Films with (110) faces: electron affinity, ionisation energy and band gap

The 11 films with (110) faces in the table below are compared by their electron affinity, ionisation energy and band gap, which were computed with VASP 6.6.1 at the HSE06+D3(BJ) level. Before these calculations, the structures of the crystals had been relaxed with a different method, PBE.

```
crystal         crystal structure                     film  electron affinity (eV)  ionisation energy (eV)  band gap (eV)
HgSe(110)             zinc blende                   11.1 Å                    4.87                   5.816            0.9
Al5As3P2(110)                   –   10 Å, P at the surface                    4.42                   5.874            1.5
AlAs(110)                       –  10 Å, As at the surface                    4.36                   5.795            1.4
Al5Sb2As3(110)                  –  10 Å, Sb at the surface                    4.31                   5.195            0.9
InAs(110)             zinc blende                    6.6 Å                    4.17                   5.299            1.1
InSb(110)             zinc blende                   11.7 Å                    3.83                   4.909            1.1
CuCl(110)             zinc blende                    9.6 Å                    3.77                   6.470            2.7
SrTe(110)               rock salt                    9.5 Å                    2.25                   4.766            2.5
LuN(110)                rock salt                   10.1 Å                    2.11                   3.666            1.6
CsCl(110)               rock salt                   22.5 Å                    1.07                   6.409            5.3
KBH4(110)                   F-43m                   11.9 Å                    1.01                   7.389            6.4
```

At 4.87 eV, the electron affinity of HgSe(110) is the largest in the table, whereas KBH4(110) has the smallest electron affinity, with 1.01 eV. In most cases, the crystals with a larger band gap are the ones whose electron affinity is smaller, so the two properties tend to change in opposite directions.

One exception can be seen when comparing Al5As3P2(110) with InAs(110). Although Al5As3P2(110) has the larger band gap (1.5 eV against 1.1 eV), its electron affinity of 4.42 eV is larger than that of InAs(110), which is 4.17 eV. Among the 4 crystals that contain arsenic, the electron affinity averages 4.31 eV, whereas the other crystals average 2.70 eV.